**Table of minimum direct gap, effective electron mass and mean nearest-neighbour distance for crystals of space group Pm**

Unnamed-code calculations at the r2SCAN+rVV10 level gave the minimum direct gap, effective electron mass and mean nearest-neighbour distance of the 10 crystals of space group Pm listed here.

| crystal | minimum direct gap (eV) | electron mass (mₑ) | mean nearest-neighbour distance (Å) |
|---|---|---|---|
| Th2SeS5 | 2.2 | 0.562 | 2.509 |
| CrMoO6 | 2.7 | 5.157 | 1.657 |
| Y2Bi2Te3S3 | 0.9 | 0.416 | 2.803 |
| ZnGeSn2O4 | 2.1 | 0.554 | 2.027 |
| AlGa2SbAs2 | 0.7 | 0.080 | 2.477 |
| Cr3WO12 | 1.7 | 1.987 | 1.666 |
| CdSn5S6 | 0.9 | 0.373 | 2.618 |
| Ge2Sn2Se3S | 1.2 | 0.318 | 2.581 |
| AlGa4In3P8 | 1.6 | 0.168 | 2.385 |
| CrWO6 | 2.8 | 1.649 | 1.669 |

The mean nearest-neighbour distance ranges from 1.657 Å for CrMoO6 to 2.803 Å for Y2Bi2Te3S3. Crystals with a larger mean nearest-neighbour distance mostly have a smaller minimum direct gap. Compare Th2SeS5 and Cr3WO12: the mean nearest-neighbour distance is 2.509 Å against 1.666 Å, the minimum direct gap 2.2 eV against 1.7 eV, so Th2SeS5 combines a larger mean nearest-neighbour distance with a minimum direct gap that is larger. The minimum direct gap of Th2SeS5 is 2.2 eV, that of AlGa2SbAs2 0.7 eV, although their mean nearest-neighbour distance is nearly the same (2.509 Å against 2.477 Å).